Results for films that contain aluminium: minimum direct gap, electron affinity and ionisation energy

We calculated the minimum direct gap, electron affinity and ionisation energy of 12 films that contain aluminium with HSE06, using VASP, and collected the results in this table. For the structures, we relied on a prior relaxation with PBEsol.

| crystal | crystal structure | film | minimum direct gap (eV) | electron affinity (eV) | ionisation energy (eV) |
|---|---|---|---|---|---|
| AlN(110) | zinc blende | 7.7 Å | 3.922 | 2.79 | 6.34 |
| Al2PN(11-20) | R3m | 3.5 Å | 3.722 | 2.87 | 6.47 |
| Al2S3(10-10) | R-3c | 3.5 Å | 4.081 | 2.95 | 7.03 |
| AlGaInAs3(11-20) | P3m1 | 4.1 Å | 2.542 | 3.37 | 5.73 |
| Al2SbP(11-20) | R3m | 4.1 Å | 2.610 | 3.46 | 6.01 |
| Al5Sb3P2(11-20) | – | 11 Å, P at the surface | 2.013 | 3.84 | 5.78 |
| AlSb(110) | zinc blende | 8.7 Å | 1.878 | 3.98 | 5.31 |
| Al2AsP(11-20) | R3m | 7.9 Å | 2.253 | 4.11 | 6.02 |
| Al3GaSb4(11-20) | R3m | 10.9 Å | 1.526 | 4.13 | 5.17 |
| Al3SbAs2(100) | Imm2 | 10.3 Å | 1.482 | 4.35 | 5.62 |
| AlP(110) | – | 10 Å, P at the surface | 2.006 | 4.55 | 6.20 |
| Al3Sb2As(11-20) | P3m1 | 6.4 Å | 0.702 | 4.87 | 5.47 |

Al2S3(10-10) comes out on top for ionisation energy with 7.03 eV, while Al3GaSb4(11-20) sits at the bottom with 5.17 eV. The minimum direct gap and the ionisation energy mostly move together, so a larger minimum direct gap usually means a higher ionisation energy. AlGaInAs3(11-20) and AlP(110) go against the trend. With 2.542 eV against 2.006 eV, AlGaInAs3(11-20) has the larger minimum direct gap, yet its ionisation energy of 5.73 eV is lower than the 6.20 eV of AlP(110). On average, the ionisation energy is 5.56 eV for the 6 crystals that contain antimony and 6.30 eV for the rest.